Computed band gap and ionisation energy across films with (100) faces

Collected here are the band gap and ionisation energy of 10 films with (100) faces, as obtained from r2SCAN calculations in GPAW.

```
crystal        crystal structure             film  band gap (eV)  ionisation energy (eV)
NaCuSe(100)               P4/nmm           10.1 Å          0.494                     3.6
Si3Ge(100)                Pmn2_1  7.8 Å, H-capped          1.979                     5.0
AlIn2As3(100)              I-4m2            6.3 Å          0.615                     5.2
NaNO2(100)                  Imm2            8.9 Å          2.625                     5.7
Ag3PS4(100)               Pmn2_1           15.1 Å          1.981                     5.8
LiC(100)                    Immm            5.4 Å          3.827                     6.2
BaClF(100)                P4/nmm            8.7 Å          5.877                     6.6
HfNbNO3(100)                P2_1            5.0 Å          2.708                     7.2
SnSiO4(100)              P-42_1m            9.1 Å          2.715                     7.7
KHF2(100)                 I4/mcm           10.9 Å          7.816                     8.7
```

The ionisation energy spans from 3.6 eV for NaCuSe(100) up to 8.7 eV for KHF2(100). In most cases, a crystal with a higher ionisation energy also has a larger band gap. An exception to the tendency is found in HfNbNO3(100) and LiC(100), where the ionisation energy is higher for HfNbNO3(100) (7.2 eV versus 6.2 eV) while the band gap of HfNbNO3(100) is smaller (2.708 eV versus 3.827 eV).